These 9 crystals of space group Cmcm are listed with their maximum atomic spin moment and band gap on the k-point mesh, which we calculated with r2SCAN in VASP. We used structures already relaxed with PBE+U and did not relax them again. Zero stands for any gap under 0.1 eV. The formula alone gives the mean atomic mass. It does not depend on the calculations.

| crystal | max. spin moment of an atom (μB) | gap on the k-point mesh (eV) | mean atomic mass (u) |
|---|---|---|---|
| NaVCdO4 | 0.00 | 3.3 | 35.76 |
| CsNaVO3 | 1.05 | 1.3 | 42.47 |
| BaFe2C2O7 | 3.48 | 1.1 | 32.09 |
| KLiMnO3 | 2.69 | 1.1 | 24.83 |
| Rb3CoNiO4 | 1.62 | 0.9 | 48.67 |
| VMnCdO4 | 4.40 | 0.8 | 40.33 |
| FeWO3F2 | 3.66 | 0.5 | 46.53 |
| BaLa2Co2O7 | 2.83 | 0.4 | 53.75 |
| NiAu2F5 | 1.76 | 0.0 | 68.45 |

Crystals with a higher mean atomic mass tend to have a smaller band gap on the k-point mesh, though not in every case. The trend fails for NaVCdO4 and KLiMnO3. NaVCdO4 leads in mean atomic mass, 35.76 u to 24.83 u, and yet its band gap on the k-point mesh of 3.3 eV is larger than the 1.1 eV of KLiMnO3. The band gap on the k-point mesh spans from NiAu2F5, at 0.0 eV, to NaVCdO4, at 3.3 eV. Split the table: the 3 crystals that contain vanadium average 1.8 eV in band gap on the k-point mesh, the remaining ones 0.7 eV. Calculations like these do not tell us whether all of these crystals can actually be made. Some of them exist only on paper.